### Computed volume per atom and shear modulus for crystals of the CsCl type

For 18 crystals of the CsCl type, the volume per atom and shear modulus were calculated with r2SCAN+rVV10 using VASP and are given below. The mean atomic mass requires no calculation, as the formula determines it.

```
crystal,volume per atom (Å³),shear modulus (GPa),mean atomic mass (u)
TiRu,14.4,123,74
CuPd,13.1,54,85
AlCo,11.2,137,43
AlIr,13.4,113,110
LaCd,29.9,20,126
MnRh,13.7,92,79
FeCo,11.3,115,57
MgAu,17.3,35,111
CsAu,37.2,9,165
LaIn,30.6,23,127
CdAg,18.4,23,110
TlI,36.9,10,166
RbAu,33.0,10,141
AlNi,11.7,86,43
ZrCu,17.1,28,77
AlRh,13.2,109,65
MgAg,17.7,34,66
HfRu,16.7,112,140
```

Among these crystals, the shear modulus of AlCo is highest, at 137 GPa. That of CsAu is lowest, at 9 GPa. In most cases, the shear modulus is lower where the volume per atom is larger. TiRu departs from this trend: its volume per atom of 14.4 Å³ exceeds the 11.7 Å³ of AlNi, yet its shear modulus of 123 GPa is higher than the 86 GPa of AlNi. CuPd and AlRh have nearly the same volume per atom (13.1 Å³ and 13.2 Å³) but clearly different shear moduli (54 GPa and 109 GPa). The shear modulus shows no steady trend as one element descends its group: AlCo 137 GPa, AlRh 109 GPa, AlIr 113 GPa. For the 4 crystals that contain aluminium, the shear modulus averages 111 GPa, compared with 49 GPa for the rest.